**Computed band gaps of selected crystals of space group C2/m**

The table lists the band gaps of 10 crystals of space group C2/m, as calculated at the PBEsol+D3 level with GPAW. The crystal structures had been relaxed beforehand with PBE+D3(BJ). Unlike the other quantities, the mean atomic mass follows from the composition alone and was not obtained from the calculations.

```
crystal	band gap (eV)	mean atomic mass (u)
Mg2BrCl3	5.03	39.1
Mg2SnBr6	2.57	71.9
InBr3	2.31	88.6
CdHgBr4	1.77	105.4
Ga3SeS2	1.12	58.7
GaIn2Se3	0.74	89.4
SnSeS	0.63	76.6
InSe	0.49	96.9
BiSbTeSe2	0.22	123.3
GaCuI4	0.00	106.8
```

Of all entries, Mg2BrCl3 has the largest band gap and GaCuI4 the smallest, with 5.03 eV and 0.00 eV respectively. Where the band gap is larger, the mean atomic mass is mostly lower. A departure from this tendency is seen for CdHgBr4 and SnSeS. Although the band gap of CdHgBr4 (1.77 eV) is larger than that of SnSeS (0.63 eV), its mean atomic mass is higher, at 105.4 u against 76.6 u. For the 4 entries that contain bromine, the band gap averages 2.92 eV. The remaining entries average 0.53 eV.